# Table of minimum optical phonon frequency, formation energy, bulk modulus and elastic constant C11, crystals that contain cobalt

For 6 crystals that contain cobalt, the minimum optical phonon frequency, formation energy, bulk modulus and elastic constant C11 were calculated with PET-OMat-S using UPET 0.3.1. The results are collected in the following table.

```
crystal     structure  min. optical phonon at Γ (cm⁻¹)  formation energy (eV/atom)  bulk modulus (GPa)  C11 (GPa)
Li2MnCoAs2      P-4m2                            118.4                     −0.5038                  61     120.65
Al10CoW           R-3                             99.1                     −0.1152                 115     186.76
Fe3Co2Pd       P4/mmm                             91.1                     −0.0304                 173     231.91
CoNi2Cu         I-4m2                            198.7                      0.0742                 184     243.27
CoCu2           P-3m1                            101.3                      0.0974                 157     273.56
Co2NiIr          R-3m                             87.0                      0.0736                 203     408.54
```

Of the crystals in the table, Co2NiIr has the highest bulk modulus (203 GPa) and Li2MnCoAs2 the lowest (61 GPa). In most cases, a crystal with a higher elastic constant C11 also has a higher bulk modulus. Comparing CoCu2 with Fe3Co2Pd gives a counterexample. The elastic constant C11 is higher for CoCu2 (273.56 GPa against 231.91 GPa), while the bulk modulus is lower (157 GPa against 173 GPa).